The maximum atomic orbital moment and net spin moment per atom of 10 crystals that contain platinum were calculated with PBEsol+SOC, using VASP, and are collected in the table. Structural relaxation preceded the calculations and was carried out with r2SCAN. Unlike the other quantities, the mean atomic mass is obtained from the formula rather than from the calculations.

| crystal | mean atomic mass (u) | max. orbital moment of an atom (μB) | net moment per atom (μB) |
|---|---|---|---|
| CoPtF6 (R-3) | 46.0 | 0.10 | 0.37 |
| CoPtH6 (R-3) | 32.5 | 0.03 | 0.12 |
| CoPtCl6 (R-3) | 58.3 | 0.11 | 0.37 |
| VPtSi (Pnma) | 91.4 | 0.02 | 0.30 |
| MnCo5Pt2 (I4/mmm) | 92.5 | 0.09 | 1.54 |
| CoPt (P4/mmm) | 127.0 | 0.10 | 1.09 |
| CoPtBr6 (R-3) | 91.7 | 0.14 | 0.37 |
| CoPt7 (Fm-3m) | 178.1 | 0.05 | 0.42 |
| CoNiPt2 (P4/mmm) | 126.9 | 0.12 | 0.84 |
| Al6Co3PtRu2 (P4/mmm) | 61.3 | 0.01 | 0.03 |

The smallest net spin moment per atom in the table is that of Al6Co3PtRu2 (0.03 μB), and the largest net spin moment per atom is that of MnCo5Pt2 (1.54 μB). A higher mean atomic mass generally goes with a larger net spin moment per atom in this set. CoPt7 and MnCo5Pt2 depart from this tendency. CoPt7 has the higher mean atomic mass (178.1 u against 92.5 u), yet its net spin moment per atom (0.42 μB) is smaller than that of MnCo5Pt2 (1.54 μB). VPtSi and MnCo5Pt2 have nearly the same mean atomic mass (91.4 u and 92.5 u), but their net spin moment per atom differs clearly: 0.30 μB against 1.54 μB.